For this table we took 19 crystals that contain silicon and ran rigid-ion Morse calculations in LAMMPS 22 Jul 2025 to get their volume per atom and density. The mean atomic mass in the table was not a calculated result. It followed directly from the formula.

```
crystal       structure  volume per atom (Å³)  mean atomic mass (u)  density (g/cm³)
ZnSiO3              R-3                 9.069                  28.3              5.2
Si3SnO8            Imm2                 9.258                  27.6              4.9
ZrSi3O8            Immm                 9.527                  25.3              4.4
Si2GeSnO8          Imm2                 9.538                  31.3              5.4
ZrSiGe2O8            Pm                 9.948                  32.7              5.5
SnSiO4             Immm                10.169                  35.1              5.7
MgSi2GeO7            C2                10.472                  24.1              3.8
Zr2SiGeO8          P2/m                10.787                  34.3              5.3
Mg3ZnSiGeO8        P3m1                11.012                  26.2              4.0
CaNiSi2O6          C2/c                11.155                  25.1              3.7
ZrSiGeSnO8        I-4m2                11.351                  36.6              5.3
MgZnSiO4     I2_12_12_1                11.464                  26.0              3.8
Mg2SiO4           I-42d                11.612                  20.1              2.9
Ba2TiSi2O8         P4bm                14.674                  39.0              4.4
Ti2SiO6              C2                16.583                  24.4              2.4
TiSiO4              I-4                20.019                  23.3              1.9
ZrSi3O8             R3m                20.462                  25.3              2.1
ZrSi2GeO8           R3m                21.494                  29.0              2.2
SnSiO4             R-3m                22.279                  35.1              2.6
```

For volume per atom, the range ran from 9.069 Å³ for ZnSiO3 up to 22.279 Å³ for SnSiO4 (R-3m). As a tendency rather than a strict rule, the crystals with the higher densities had the smaller volumes per atom.

Take SnSiO4 (Immm) and ZnSiO3. SnSiO4 (Immm) had a higher density (5.7 g/cm³ vs. 5.2 g/cm³) but a larger volume per atom (10.169 Å³ vs. 9.069 Å³), which went against the trend. We saw that SnSiO4 (Immm) was denser than ZnSiO3 despite the larger volume per atom. Its atoms were simply heavier on average, at 35.1 u versus 28.3 u. Likewise, when we put Zr2SiGeO8 next to ZrSi3O8 (Immm), Zr2SiGeO8 had the higher density at 5.3 g/cm³ compared with 4.4 g/cm³, but for volume per atom it was the other way round from what the trend suggested, with 10.787 Å³ for Zr2SiGeO8 being larger than 9.527 Å³ for ZrSi3O8 (Immm). The higher density of Zr2SiGeO8 over ZrSi3O8 (Immm) came entirely from mass. Its atoms averaged 34.3 u, against 25.3 u for ZrSi3O8 (Immm), which more than made up for the larger volume per atom. When we split the table, the 3 crystals that contain titanium averaged a volume per atom of 17.092 Å³ and the rest one of 12.475 Å³.